Electron mean free path at 300 K, lattice parameter a and c-axis phonon-limited resistivity at 300 K across crystals of space group R-3c

I ran PBEsol calculations in the unnamed plane-wave code for 6 crystals of space group R-3c, and the table collects the resulting electron mean free path at 300 K, lattice parameter a and c-axis phonon-limited resistivity at 300 K.

```
crystal  electron mean free path at 300 K (nm)   a (Å)  c-axis phonon-limited resistivity at 300 K (μΩ cm)
Al5W                                     12.14  4.9048                                                19.3
Al5Mo                                    11.59  4.9113                                                20.3
TiAl5                                     4.88  4.9904                                                51.4
Zr3N                                      2.96  5.6113                                                41.3
Zr3C                                      2.33  5.6721                                                67.1
NbAl5                                    17.14  5.0190                                                12.4
```

Looking at the c-axis phonon-limited resistivity at 300 K, the range runs from 12.4 μΩ cm for NbAl5 up to 67.1 μΩ cm for Zr3C. The c-axis phonon-limited resistivity at 300 K and the electron mean free path at 300 K broadly run in opposite directions here. A higher c-axis phonon-limited resistivity at 300 K usually means a shorter electron mean free path at 300 K, though not in every case. An example that does not fit is TiAl5 against Zr3N: 51.4 μΩ cm against 41.3 μΩ cm in c-axis phonon-limited resistivity at 300 K, but 4.88 nm against 2.96 nm in electron mean free path at 300 K, so the electron mean free path at 300 K of TiAl5 is longer.